Density of states near the Fermi level and distance to the site's neighbours of point defects in crystals that contain aluminium from calculation

The table below lists the density of states near the Fermi level and distance to the site's neighbours of 9 point defects in crystals that contain aluminium, calculated at the HISS level with the unnamed code.

```json
[
  {"crystal": "Al", "crystal structure": "I4/mmm", "defect": "6.25% Ru", "DOS within 0.4 eV of the Fermi level (states/eV per atom)": 0.363, "mean distance to neighbours (Å)": 2.75},
  {"crystal": "AlRu", "crystal structure": "CsCl type", "defect": "Nb-doped, cell of 32 atoms", "DOS within 0.4 eV of the Fermi level (states/eV per atom)": 0.329, "mean distance to neighbours (Å)": 2.76},
  {"crystal": "TiAl3", "crystal structure": "I4/mmm", "defect": "8.33% In", "DOS within 0.4 eV of the Fermi level (states/eV per atom)": 0.273, "mean distance to neighbours (Å)": 2.90},
  {"crystal": "Al2Cu", "crystal structure": "I4/mcm", "defect": "6.25% Ni", "DOS within 0.4 eV of the Fermi level (states/eV per atom)": 0.258, "mean distance to neighbours (Å)": 2.87},
  {"crystal": "AlPd", "crystal structure": "P2_13", "defect": "Pt-doped, cell of 32 atoms", "DOS within 0.4 eV of the Fermi level (states/eV per atom)": 0.219, "mean distance to neighbours (Å)": 2.78},
  {"crystal": "MnAl12", "crystal structure": "Im-3", "defect": "Co-doped, cell of 52 atoms", "DOS within 0.4 eV of the Fermi level (states/eV per atom)": 0.219, "mean distance to neighbours (Å)": 2.65},
  {"crystal": "Al3Ir", "crystal structure": "P6_3/mmc", "defect": "25% Co", "DOS within 0.4 eV of the Fermi level (states/eV per atom)": 0.148, "mean distance to neighbours (Å)": 2.60},
  {"crystal": "AlP", "crystal structure": "NiAs type", "defect": "2.78% Si", "DOS within 0.4 eV of the Fermi level (states/eV per atom)": 0.124, "mean distance to neighbours (Å)": 2.58},
  {"crystal": "AlCo", "crystal structure": "CsCl type", "defect": "Zn-doped, cell of 32 atoms", "DOS within 0.4 eV of the Fermi level (states/eV per atom)": 0.113, "mean distance to neighbours (Å)": 2.45}
]
```

Of all entries, TiAl3 with 8.33% In shows the largest distance to the site's neighbours, 2.90 Å, and Zn-doped AlCo the smallest, 2.45 Å. In general, a higher density of states near the Fermi level goes along with a larger distance to the site's neighbours in this set. Not all pairs follow the trend. For Al with 6.25% Ru, the density of states near the Fermi level is higher than for Al2Cu with 6.25% Ni (0.363 states/eV per atom against 0.258 states/eV per atom), while the distance to the site's neighbours of Al with 6.25% Ru (2.75 Å) is smaller than that of Al2Cu with 6.25% Ni (2.87 Å).